### Computed values for crystals of four elements: band gap, mean nearest-neighbour distance and effective hole mass

The table below lists the calculated band gap, mean nearest-neighbour distance and effective hole mass of 6 crystals of four elements, obtained with LDA in SIESTA 5.4.2.

```
crystal            band gap (eV)  mean nearest-neighbour distance (Å)  hole mass (mₑ)
LiSiGeN3 (Cm)               3.84                                1.791            1.91
Ga2InAs2P (Imm2)            0.30                                2.439            0.06
W4TeSe5S2 (P3m1)            0.32                                2.519            1.14
AlGa2Sb2As (P3m1)           0.30                                2.538            0.08
W3MoTe2Se6 (P3m1)           0.50                                2.566            0.87
SrCaAsI (Pmm2)              0.67                                2.871            0.85
```

Broadly, crystals with a larger band gap also tend to have a larger effective hole mass. SrCaAsI does not fit this tendency: its band gap is larger than that of W4TeSe5S2 (0.67 eV against 0.32 eV), yet its effective hole mass is smaller (0.85 mₑ against 1.14 mₑ).